Effective hole mass, formation energy and mean nearest-neighbour distance in a set of crystals that contain lead

For 12 crystals that contain lead we calculated the effective hole mass, formation energy and mean nearest-neighbour distance with r2SCAN, using VASP, and the results are collected in the following table.

| crystal | structure | hole mass (mₑ) | formation energy (eV/atom) | mean nearest-neighbour distance (Å) |
|---|---|---|---|---|
| CaPbP2 | I-42d | 0.505 | −0.377 | 2.664 |
| SnPb2Te2Se | Imm2 | 0.092 | −0.468 | 3.080 |
| ZnSnPbSe4 | I-4 | 1.306 | −0.491 | 2.566 |
| InPbI3 | Cmcm | 1.069 | −0.810 | 3.276 |
| Cs3Sn2PbI9 | P-3m1 | 0.077 | −1.236 | 3.377 |
| Cs3RbPb4Br12 | Im-3m | 0.175 | −1.578 | 3.211 |
| PbSb2O6 | P-31m | 0.679 | −1.625 | 2.062 |
| Tl2SnPbF6 | P4/mmm | 0.281 | −2.139 | 2.523 |
| TiAl2PbO6 | P4/mmm | 0.410 | −2.473 | 1.967 |
| PbF2 | P4_12_12 | 2.757 | −2.533 | 2.326 |
| Sr2HfPbO6 | Fm-3m | 1.260 | −2.790 | 2.230 |
| CaZr2PbO6 | Cmmm | 0.534 | −3.145 | 2.188 |

As a rule of thumb for this table, the formation energy is higher in crystals whose mean nearest-neighbour distance is larger. Not every pair fits. Cs3Sn2PbI9 has a mean nearest-neighbour distance of 3.377 Å and CaPbP2 one of 2.664 Å, so the mean nearest-neighbour distance of Cs3Sn2PbI9 is larger, but the formation energy of Cs3Sn2PbI9 is lower: −1.236 eV/atom, compared with −0.377 eV/atom for CaPbP2. A similar mean nearest-neighbour distance does not mean a similar formation energy: ZnSnPbSe4 has 2.566 Å and Tl2SnPbF6 has 2.523 Å, but their formation energies are −0.491 eV/atom and −2.139 eV/atom. Taking only the 4 crystals that contain oxygen, we get a mean formation energy of −2.508 eV/atom. The other crystals give −1.204 eV/atom.

It is worth keeping in mind that such calculations cannot tell us whether each of these crystals can be made, and a few exist only on paper.